**Calculated density of states near the Fermi level and maximum shift of a host atom for point defects in crystals that contain platinum**

Each row of the table is one of 13 point defects in crystals that contain platinum, and the columns give the density of states near the Fermi level and maximum shift of a host atom. These numbers were not measured but calculated, with PBEsol in VASP.

```
crystal     crystal structure                                                                       defect  DOS within 0.4 eV of the Fermi level (states/eV per atom)  max. shift of a host atom (Å)
YPt2Si2                P4/nmm                                   Pt vacancy (5-fold site), cell of 29 atoms                                                      0.471                            0.3
TiPt7Si8                   Pm                            Ti-on-Pt antisite (site 3 of 7), cell of 32 atoms                                                      0.365                            0.1
Hf2PtIrSi2             Pmc2_1                                          Si-on-Ir antisite, cell of 24 atoms                                                      0.388                            0.2
InPt5P                 P4/mmm                                  Pt vacancy (12-fold site), cell of 27 atoms                                                      0.254                            0.1
Pt4Si3Ge               Pmc2_1                                             N interstitial, cell of 33 atoms                                                      0.239                            0.7
Ni3Pt3Sb2               P-4m2                         Sb vacancy (next to 4 Ni and 8 Pt), cell of 31 atoms                                                      0.719                            0.1
ScTi2Pt9               P4/mmm                                             H interstitial, cell of 25 atoms                                                      0.356                            0.1
Cr3Pt                   Pm-3n                                                 Pt vacancy, cell of 31 atoms                                                      1.278                            0.2
PtSn                NiAs type                                                 Sn vacancy, cell of 31 atoms                                                      0.384                            0.1
Pt2Si                  I4/mmm                                             H interstitial, cell of 25 atoms                                                      0.288                            0.1
Al3NiCuPt                P4mm                                          Ni-on-Cu antisite, cell of 24 atoms                                                      0.305                            0.1
Nb3Pt                   Pm-3n                                          Pt-on-Nb antisite, cell of 32 atoms                                                      0.982                            0.1
PtTe                     R-3m  Te-on-Pt antisite, +1% biaxial strain in the (0001) plane, cell of 28 atoms                                                      0.464                            0.4
```

If we compare the maximum shift of a host atom with the density of states near the Fermi level, no clear pattern appears. Knowing one of them here does not tell us much about the other. The crystal with the highest density of states near the Fermi level is the Pt vacancy in Cr3Pt (1.278 states/eV per atom), and the one with the lowest density of states near the Fermi level is the N interstitial in Pt4Si3Ge (0.239 states/eV per atom).